# Mean nearest-neighbour distance, maximum zone-centre phonon frequency without LO shift and minimum optical phonon frequency of crystals of space group C2

For 13 crystals of space group C2, the mean nearest-neighbour distance, maximum zone-centre phonon frequency without LO shift and minimum optical phonon frequency were calculated with r2SCAN. The calculations were run in the unnamed plane-wave code, and the results are collected in the table.

```
crystal        mean nearest-neighbour distance (Å)  max. phonon at Γ, no LO shift (cm⁻¹)  min. optical phonon at Γ (cm⁻¹)
B3BiO6                                       1.446                                  1477                            133.7
Si2GeO6                                      1.630                                  1121                            126.9
NaCuH2S2                                     1.727                                  2563                             83.2
Si5C7                                        1.752                                   988                            291.2
Cu2B2SeS3                                    2.041                                   643                             89.6
GaPSe2S2                                     2.152                                   531                             61.3
Li2Al2SeS3                                   2.321                                   435                            109.9
Si5Ge6Pb                                     2.420                                   408                             65.2
HfSi5Ge6                                     2.422                                   395                             61.7
ZrSi5Ge6                                     2.422                                   394                             62.1
AlGaCu2Te2Se2                                2.473                                   329                             60.3
Si5Sn7                                       2.547                                   414                             52.8
In4SeS5                                      2.576                                   334                             60.6
```

Crystals with a larger mean nearest-neighbour distance tend to have a lower maximum zone-centre phonon frequency without LO shift. This does not hold for every pair. Si5Sn7 has a larger mean nearest-neighbour distance than ZrSi5Ge6 (2.547 Å against 2.422 Å), but a higher maximum zone-centre phonon frequency without LO shift (414 cm⁻¹ against 394 cm⁻¹). The mean nearest-neighbour distance of In4SeS5, 2.576 Å, is the largest value in the table. At the other end, 1.446 Å is obtained for B3BiO6. A nearly equal mean nearest-neighbour distance (1.727 Å and 1.752 Å) does not imply a similar maximum zone-centre phonon frequency without LO shift, as is seen for NaCuH2S2 and Si5C7, with 2563 cm⁻¹ and 988 cm⁻¹.